For 11 crystals of three elements I computed the Poisson's ratio, density, mean nearest-neighbour distance and transverse speed of sound with PET-OMat-S in UPET 0.3.1. The table gives the results.

\begin{tabular}{lrrrrr}
\hline
crystal & structure & Poisson's ratio & density (g/cm³) & mean nearest-neighbour distance (Å) & transverse speed of sound (km/s) \\
\hline
ZrGeO4 & Pmn2\_1 & 0.2781 & 5.520 & 1.965 & 4.3 \\
TiTaC & P3m1 & 0.3019 & 9.838 & 2.155 & 2.9 \\
Hf5NbN6 & P2/m & 0.2815 & 12.796 & 2.239 & 3.2 \\
Re3SnC & Pm-3m & 0.3878 & 15.904 & 2.252 & 2.1 \\
Zn3CdS4 & P-43m & 0.3031 & 4.198 & 2.394 & 2.6 \\
BeCd2Se3 & Cc & 0.3071 & 5.232 & 2.396 & 2.1 \\
CrNiAs2 & P-3m1 & 0.2987 & 7.189 & 2.456 & 2.6 \\
NbCo6W & P-6m2 & 0.2775 & 11.106 & 2.500 & 3.3 \\
Al3Sb2As & Cm & 0.2582 & 3.968 & 2.573 & 2.8 \\
Ti2NbRu3 & P4/mmm & 0.3137 & 9.024 & 2.673 & 3.2 \\
InNi2Sb & Immm & 0.4767 & 9.006 & 2.756 & 0.7 \\
\hline
\end{tabular}

As a tendency, the crystals whose transverse speed of sound is higher have a lower Poisson's ratio. Ti2NbRu3 and CrNiAs2 go against this. Ti2NbRu3 has the higher transverse speed of sound of the two (3.2 km/s against 2.6 km/s), but its Poisson's ratio of 0.3137 is higher than the 0.2987 of CrNiAs2. The highest transverse speed of sound I found is that of ZrGeO4 (4.3 km/s). The lowest transverse speed of sound is that of InNi2Sb (0.7 km/s).